In this section I turn to 9 crystals that contain silver. Their density, elastic constant C12 and mean nearest-neighbour distance, as listed below, come from calculations with vdW-DF-C09 that I carried out in SIESTA.

<table>
<tr><th>crystal</th><th>structure</th><th>density (g/cm³)</th><th>C12 (GPa)</th><th>mean nearest-neighbour distance (Å)</th></tr>
<tr><td>LaAg</td><td>CsCl type</td><td>7.97</td><td>64</td><td>3.2207</td></tr>
<tr><td>AgSn</td><td>CsCl type</td><td>8.70</td><td>81</td><td>3.0396</td></tr>
<tr><td>MgScAg2</td><td>Heusler</td><td>6.41</td><td>74</td><td>2.8830</td></tr>
<tr><td>CdAg</td><td>CsCl type</td><td>10.10</td><td>99</td><td>2.8650</td></tr>
<tr><td>LiMg2Ag</td><td>Heusler</td><td>3.75</td><td>40</td><td>2.8635</td></tr>
<tr><td>MgCdAg2</td><td>Heusler</td><td>8.11</td><td>81</td><td>2.8612</td></tr>
<tr><td>AgBr</td><td>rock salt</td><td>6.81</td><td>37</td><td>2.8388</td></tr>
<tr><td>Ag2PbS2</td><td>P-3m1</td><td>7.51</td><td>64</td><td>2.6935</td></tr>
<tr><td>Ag2O</td><td>Pn-3m</td><td>7.25</td><td>88</td><td>2.0505</td></tr>
</table>

There is a tendency, though not a strict one, for the density to increase with the elastic constant C12. Consider Ag2O and LaAg. The elastic constant C12 is 88 GPa for Ag2O and 64 GPa for LaAg, so Ag2O has the higher elastic constant C12. Its density, however, is lower: 7.25 g/cm³, as against 7.97 g/cm³. The highest elastic constant C12 in the table belongs to CdAg and the lowest to AgBr.